**Density of states near the Fermi level and Fermi velocity computed for a set of crystals that contain nickel**

Below are calculated density of states near the Fermi level and Fermi velocity for 14 crystals that contain nickel. The method throughout is rSCAN, and the code is VASP. The atomic positions and cell shapes used here were obtained earlier with PBEsol. The mean atomic mass is not a calculated result. It follows directly from the formula.

| crystal | structure | DOS within 0.2 eV of the Fermi level (states/eV per atom) | mean Fermi velocity (×10⁵ m/s) | mean atomic mass (u) |
|---|---|---|---|---|
| NiCu2Sn | Heusler | 0.399 | 8.001 | 76.12 |
| NiCuSb2 | P-3m1 | 0.342 | 7.878 | 91.44 |
| Al3Ni | R-3m | 0.280 | 7.303 | 34.91 |
| NiPdSi | half-Heusler | 0.558 | 7.239 | 64.40 |
| NiAs | NiAs type | 0.486 | 6.061 | 66.81 |
| NiPtSi | I-4m2 | 0.493 | 5.821 | 93.95 |
| NbGaNi2 | P4/mmm | 0.648 | 4.657 | 70.00 |
| MnNi | CsCl type | 0.537 | 4.570 | 56.82 |
| Hf2NiRu | P4/mmm | 0.653 | 4.299 | 129.19 |
| Hf2MnNi | P4/mmm | 0.594 | 4.061 | 117.65 |
| Hf2NiIr | P4/mmm | 0.754 | 3.829 | 151.97 |
| CoNi3 | P4/mmm | 0.894 | 3.054 | 58.75 |
| VNi3 | I4/mmm | 0.616 | 2.917 | 56.76 |
| TiNiSb | half-Heusler | 0.985 | 2.659 | 76.11 |

The density of states near the Fermi level and the Fermi velocity mostly move in opposite directions here, with a few crystals out of step. For NiCu2Sn and Al3Ni the rule breaks down. The density of states near the Fermi level is 0.399 states/eV per atom for NiCu2Sn and 0.280 states/eV per atom for Al3Ni, while the Fermi velocity is 8.001 ×10⁵ m/s for NiCu2Sn and 7.303 ×10⁵ m/s for Al3Ni, so the Fermi velocity of NiCu2Sn is higher. The Fermi velocity ranges from 2.659 ×10⁵ m/s for TiNiSb up to 8.001 ×10⁵ m/s for NiCu2Sn.